For 9 crystals that contain iridium I ran PET-OMat-S calculations in UPET. The table gives the resulting mean nearest-neighbour distances. The mean atomic mass is not a calculated result. It follows from the formula.

```
crystal,structure,mean atomic mass (u),mean nearest-neighbour distance (Å)
Pt2Ir,Immm,194.1,2.750
MnIr3,P6_3/mmc,157.9,2.654
TaIrSi,Pnma,133.8,2.497
VIr,P4/mmm,121.6,2.673
Ni3Ir3Si2Ge,P-6,97.9,2.350
Ni3Ir,R-3m,92.1,2.512
CoIrSiGe,P2_1,88.0,2.339
NiIr2RuSi8,P2/m,64.1,2.404
Co3Ir2Si10,R-3m,56.1,2.353
```

The mean nearest-neighbour distance is largest for Pt2Ir, with 2.750 Å, and smallest for CoIrSiGe, with 2.339 Å. Crystals with a larger mean nearest-neighbour distance mostly have a higher mean atomic mass too. NiIr2RuSi8 and Ni3Ir3Si2Ge go against this. NiIr2RuSi8 has the larger mean nearest-neighbour distance (2.404 Å against 2.350 Å), yet its mean atomic mass is lower: 64.1 u against 97.9 u.